**Results for point defects in crystals that contain germanium: distance to the site's neighbours, change in volume per atom and density of states near the Fermi level**

Calculations with LAK in VASP yield the distance to the site's neighbours, change in volume per atom and density of states near the Fermi level of 10 point defects in crystals that contain germanium, which the table collects.

```
crystal      crystal structure    defect  mean distance to neighbours (Å)  change in volume (%)  DOS within 0.4 eV of the Fermi level (states/eV per atom)
V3Ge                     Pm-3n  16.7% Mo                             2.81                  2.06                                                       0.99
Ti3Co3SiGe2                P-6  16.7% As                             2.55                 -0.27                                                       0.69
Hf5Ge3                P6_3/mcm  8.33% Al                             2.94                  0.35                                                       0.46
W3MoSi5Ge3                  Cm  16.7% Zn                             2.67                 -0.01                                                       0.24
Ru2SiGe                 P4/mmm    25% As                             2.60                  1.96                                                       0.22
WSiGe                       Cm  16.7% Bi                             2.83                  4.87                                                       0.20
Ge3C                     P-4m2  16.7% Ga                             2.12                 -0.42                                                       0.13
Si2GeC                    P3m1     25% B                             2.07                  1.21                                                       0.12
Ge3Sn                   P6_3mc  12.5% Al                             2.52                 -1.55                                                       0.10
Si4GeC3                     Cm  16.7% As                             2.41                  8.00                                                       0.09
```

- The density of states near the Fermi level ranges from 0.09 states/eV per atom for Si4GeC3 with 16.7% As to 0.99 states/eV per atom for V3Ge with 16.7% Mo.
- On the whole, a higher density of states near the Fermi level goes with a larger distance to the site's neighbours.
- Compare Ti3Co3SiGe2 with 16.7% As and WSiGe with 16.7% Bi: the first has the higher density of states near the Fermi level, 0.69 states/eV per atom against 0.20 states/eV per atom, but its distance to the site's neighbours is smaller, 2.55 Å against 2.83 Å.
- The tendency also fails for V3Ge with 16.7% Mo and Hf5Ge3 with 8.33% Al. Of the two, V3Ge with 16.7% Mo has the higher density of states near the Fermi level, at 0.99 states/eV per atom against 0.46 states/eV per atom, while its distance to the site's neighbours (2.81 Å) is smaller than that of Hf5Ge3 with 8.33% Al (2.94 Å).